## Change in volume per atom, distance to the site's neighbours and density of states near the Fermi level for point defects in crystals that contain zirconium

The table lists the change in volume per atom, distance to the site's neighbours and density of states near the Fermi level of 16 point defects in crystals that contain zirconium. All values were calculated with PBEsol in VASP 6.6.1.

```
crystal    crystal structure                                                             defect  change in volume (%)  mean distance to neighbours (Å)  DOS within 0.4 eV of the Fermi level (states/eV per atom)
ZrHfN2                 P-3m1                                         Mo-doped, cell of 32 atoms                 −0.99                           2.2232                                                      0.295
ZrTi2                  P-6m2                                         Mo-doped, cell of 36 atoms                 −0.97                           2.8778                                                      1.237
Zr3HfN4                 Cmmm                                         Ti-doped, cell of 32 atoms                 −0.92                           2.2172                                                      0.328
ZrCo2            cubic Laves                                                           12.5% Nb                 −0.86                           2.8146                                                      1.269
Zr2TaNbN4               Pmm2                                                             25% Sc                 −0.81                           2.2575                                                      0.339
ZrTiPt6             P6_3/mmc                                         Mn-doped, cell of 32 atoms                 −0.10                           2.8052                                                      0.445
Zr3Sn                  Pm-3n                                         Sb-doped, cell of 32 atoms                 −0.09                           3.0971                                                      1.285
ZrHf3N4               P4/mmm                                          O-doped, cell of 32 atoms                  0.03                           2.3105                                                      0.325
ZrNbCN                  P3m1                                                            11.1% O                  0.07                           2.3034                                                      0.258
Zr2NiAs2            P6_3/mmc                                                             25% Sc                  0.16                           2.8259                                                      0.306
ZrAg                    R-3m                                         Sc-doped, cell of 32 atoms                  0.19                           3.0196                                                      0.926
ZrN                     Cmcm                 6.25% C, −1.5% biaxial strain in the (11-20) plane                  0.29                           2.2628                                                      0.249
ZrHf                 WC type  Y-doped, −3% biaxial strain in the (0001) plane, cell of 36 atoms                  0.36                           3.1470                                                      1.100
ZrTaPb2O6             P4/mmm                                                            8.33% N                  0.61                           1.9271                                                      0.335
Zr3O                  P6_322                                          S-doped, cell of 24 atoms                  3.57                           2.4147                                                      0.693
Ba2ZrNbO6             P4/mmm                                                           16.7% Cl                 18.40                           2.5036                                                      0.346
```

Of all entries, Sb-doped Zr3Sn shows the highest density of states near the Fermi level, 1.285 states/eV per atom. At the other end is ZrN with 6.25% C, with 0.249 states/eV per atom. In most cases, where the density of states near the Fermi level is higher, the distance to the site's neighbours is larger. Not all pairs follow the trend. ZrTaPb2O6 with 8.33% N has a higher density of states near the Fermi level than ZrNbCN with 11.1% O (0.335 states/eV per atom vs. 0.258 states/eV per atom). Its distance to the site's neighbours is smaller, though: 1.9271 Å vs. 2.3034 Å. Among the 6 crystals that contain nitrogen, the mean density of states near the Fermi level is 0.299 states/eV per atom. Among the others it is 0.794 states/eV per atom.